This table contains calculated shear modulus and lattice parameter a for 8 crystals of space group P-4m2 that contain bismuth. Method: PET-MAD-S 1.6. Code: UPET 0.3.1.

```json
[
  {"crystal": "AlInBi2", "shear modulus (GPa)": 21, "a (Å)": 4.6290},
  {"crystal": "RbK3Bi8", "shear modulus (GPa)": 10, "a (Å)": 6.7550},
  {"crystal": "Rb3KBi8", "shear modulus (GPa)": 11, "a (Å)": 6.7970},
  {"crystal": "Cs2AgBiSb2", "shear modulus (GPa)": 7, "a (Å)": 5.3514},
  {"crystal": "AlGaBi2", "shear modulus (GPa)": 23, "a (Å)": 4.5033},
  {"crystal": "GaInBiAs", "shear modulus (GPa)": 24, "a (Å)": 4.3541},
  {"crystal": "Al4Bi3As", "shear modulus (GPa)": 29, "a (Å)": 4.3686},
  {"crystal": "In5TlBi6", "shear modulus (GPa)": 8, "a (Å)": 4.9054}
]
```

Extremes of shear modulus: maximum 29 GPa (Al4Bi3As), minimum 7 GPa (Cs2AgBiSb2). The table shows a broad inverse relation between lattice parameter a and shear modulus: a larger lattice parameter a usually accompanies a lower shear modulus. A deviation: Rb3KBi8 has lattice parameter a 6.7970 Å and shear modulus 11 GPa, while Cs2AgBiSb2 has lattice parameter a 5.3514 Å and shear modulus 7 GPa. Although the lattice parameter a of Rb3KBi8 is larger, its shear modulus is higher. Within the table, the 3 crystals that contain aluminium show a mean shear modulus of 24 GPa, compared with 12 GPa for those that do not.